The minimum direct gap and effective electron mass of crystals of space group Pm

The following data cover 11 crystals of space group Pm. Their minimum direct gap and effective electron mass were calculated with r2SCAN+rVV10, using the unnamed code.

| crystal | minimum direct gap (eV) | electron mass (mₑ) |
|---|---|---|
| AlGa2SbAs2 | 0.7 | 0.08 |
| Al2Bi2Te3S3 | 0.8 | 0.26 |
| Y2Bi2Te3S3 | 0.9 | 0.42 |
| GaIn3Se3S | 0.9 | 0.13 |
| Ge2Sn2Se3S | 1.2 | 0.32 |
| AlGa4In3P8 | 1.6 | 0.17 |
| CrTeO6 | 1.7 | 0.98 |
| ZnGeSn2O4 | 2.1 | 0.55 |
| Th2SeS5 | 2.2 | 0.56 |
| CrMoO6 | 2.7 | 5.16 |
| CrWO6 | 2.8 | 1.65 |

At 5.16 mₑ, the effective electron mass of CrMoO6 is the largest in the table. The effective electron mass of AlGa2SbAs2, at 0.08 mₑ, is the smallest. Crystals with a larger effective electron mass tend to have a larger minimum direct gap as well. Y2Bi2Te3S3 is an exception: its effective electron mass is larger than that of AlGa4In3P8 (0.42 mₑ against 0.17 mₑ), yet its minimum direct gap is smaller (0.9 eV against 1.6 eV). Taking the 3 crystals that contain chromium separately gives a mean effective electron mass of 2.60 mₑ, while the remaining crystals average 0.31 mₑ.